## Table of volumes per atom for crystals that contain sulfur

This table holds calculated values of the volumes per atom for 7 crystals that contain sulfur. The calculations were done in VASP at the vdW-DF2 level. The mean atomic mass follows from the formula and does not depend on the calculations.

\begin{tabular}{lrr}
\hline
crystal & mean atomic mass (u) & volume per atom (Å³) \\
\hline
ScS (rock salt) & 38.5 & 19.05 \\
ZnS (wurtzite) & 48.7 & 21.63 \\
SnS2 (CdI2 type) & 60.9 & 25.55 \\
CdS (wurtzite) & 72.2 & 28.10 \\
HfS2 (CdI2 type) & 80.9 & 24.47 \\
BaS (rock salt) & 84.7 & 35.29 \\
PbS (rock salt) & 119.6 & 29.41 \\
\hline
\end{tabular}

There is a general tendency for the mean atomic mass to be higher in crystals whose volume per atom is larger. An exception appears with SnS2 and HfS2. The mean atomic mass of SnS2 is lower (60.9 u, against 80.9 u for HfS2), even though SnS2 has the larger volume per atom (25.55 Å³, against 24.47 Å³). For the volume per atom, the two extremes are BaS, at 35.29 Å³, and ScS, at 19.05 Å³.